Below: maximum gap near the Fermi level and defect formation energy for 12 point defects in crystals that contain tungsten, as calculated with rev-vdW-DF2 in Quantum ESPRESSO.

```
crystal,crystal structure,defect,max. gap near the Fermi level (eV),defect formation energy (eV)
WSeS,P-6m2,"Se-on-S antisite, cell of 24 atoms",0.891,0.58
W3MoTe8,Pmm2,"Mo-on-W antisite (site 2 of 3), cell of 24 atoms",0.729,-0.61
WMoTe4,P-6m2,"Mo-on-W antisite, cell of 24 atoms",0.698,-0.62
WMoSe4,P-6m2,"H interstitial, cell of 25 atoms",0.656,1.11
WTe2,P6_3/mmc,"Li interstitial, cell of 25 atoms",0.561,0.12
W2TeS3,P3m1,"Te-on-W antisite (next to 6 S), cell of 24 atoms",0.504,5.63
WMoSeS3,R3m,"Se vacancy, cell of 23 atoms",0.475,2.66
W3MoSe8,Pmm2,"W-on-Se antisite (site 2 of 4), cell of 24 atoms",0.469,5.72
W4TeSe7,P3m1,"Se vacancy (site 6 of 7), cell of 35 atoms",0.443,3.23
WSe2,P6_3/mmc,"Se interstitial, +0.5% biaxial strain in the (0001) plane, cell of 25 atoms",0.337,4.81
WS2,P6_3/mmc,"S-on-W antisite, cell of 24 atoms",0.332,7.13
W4Te7Se,Pm,"Te vacancy (site 6 of 7), cell of 23 atoms",0.300,2.59
```

At the top of the range for maximum gap near the Fermi level stood the Se-on-S antisite in WSeS with 0.891 eV, and at the bottom stood the Te vacancy in W4Te7Se with 0.300 eV. A higher defect formation energy tended to go with a smaller maximum gap near the Fermi level in this table. Against this tendency, the maximum gap near the Fermi level of the Te-on-W antisite in W2TeS3 (0.504 eV) was larger than that of the Te vacancy in W4Te7Se (0.300 eV), even though the Te-on-W antisite in W2TeS3 had the higher defect formation energy (5.63 eV against 2.59 eV). The defects were neutral. Their energies were taken with atoms exchanged with the pure elements.